Band gap and ionisation energy computed for films that contain oxygen

For 13 films that contain oxygen, the band gap and ionisation energy were calculated with PBEsol in SIESTA and collected in the table below. The geometries used here came from an earlier relaxation with PBE.

\begin{tabular}{lrrrr}
\hline
crystal & crystal structure & film & band gap (eV) & ionisation energy (eV) \\
\hline
TiSiO4(100) & Cmmm & 12.6 Å & 1.278 & 7.6 \\
HgAs2O6(11-20) & P-31m & 9.9 Å & 1.808 & 7.0 \\
ZnSnO3(100) & C2/m & 12.6 Å & 0.452 & 6.2 \\
ZrHfO4(100) & Pmmn & 3.6 Å & 3.634 & 6.1 \\
In2MoO6(001) & P4\_2/mnm & 4.8 Å & 0.744 & 5.0 \\
HfO2(001) & Pbca & 15.3 Å & 3.601 & 7.1 \\
Ba2LaTaO6(010) & C2/m & 6.1 Å & 2.608 & 4.2 \\
Sr4Bi2O(100) & I4/mmm & 5.1 Å & 1.054 & 2.6 \\
HfGeO4(001) & I4\_1/a & 10.6 Å & 3.458 & 7.4 \\
SrHfO3(100) & I4/mcm & 11.6 Å & 3.893 & 5.8 \\
BaMnO3(11-20) & P6\_3/mmc & 5.8 Å & 0.294 & 3.8 \\
SiGeO4(100) & P2\_1 & 13.2 Å & 0.977 & 6.7 \\
Y2HfO5(001) & Cmcm & 10.9 Å & 3.534 & 4.3 \\
\hline
\end{tabular}

No clear relation between the ionisation energy and the band gap appeared in this table. Of the crystals listed, SrHfO3(100) had the largest band gap, 3.893 eV, and BaMnO3(11-20) had the smallest band gap, 0.294 eV. For HgAs2O6(11-20) the ionisation energy came to 7.0 eV and for HfO2(001) to 7.1 eV, almost the same, yet the band gap was 1.808 eV for HgAs2O6(11-20) and 3.601 eV for HfO2(001).